# Net spin moment per atom, Fermi velocity and density of states near the Fermi level computed for crystals that contain nickel

The following table gives calculated values of net spin moment per atom, Fermi velocity and density of states near the Fermi level for 6 crystals that contain nickel. All calculations used PBEsol and were run in Quantum ESPRESSO.

```
crystal  structure  net moment per atom (μB)  mean Fermi velocity (×10⁵ m/s)  DOS within 0.2 eV of the Fermi level (states/eV per atom)
FeNi3         Cmmm                       1.2                             2.9                                                       1.03
Ni2Pt        P-3m1                       0.6                             2.9                                                       1.57
MnCoNi2       P2/m                       1.3                             2.5                                                       1.23
Ni3Pt         Cmmm                       0.6                             2.5                                                       1.58
Ni2AgAu       Pmm2                       0.2                             2.4                                                       1.19
Ni2PCl        P3m1                       0.1                             1.4                                                       0.92
```

- The net spin moment per atom is largest for MnCoNi2 and smallest for Ni2PCl, at 1.3 μB and 0.1 μB respectively.
- The net spin moment per atom and the Fermi velocity tend to rise together: where the net spin moment per atom is larger, the Fermi velocity is usually higher too.
- An exception: MnCoNi2 has a larger net spin moment per atom than Ni2Pt (1.3 μB and 0.6 μB), but the Fermi velocity of MnCoNi2, 2.5 ×10⁵ m/s, is lower than that of Ni2Pt, 2.9 ×10⁵ m/s.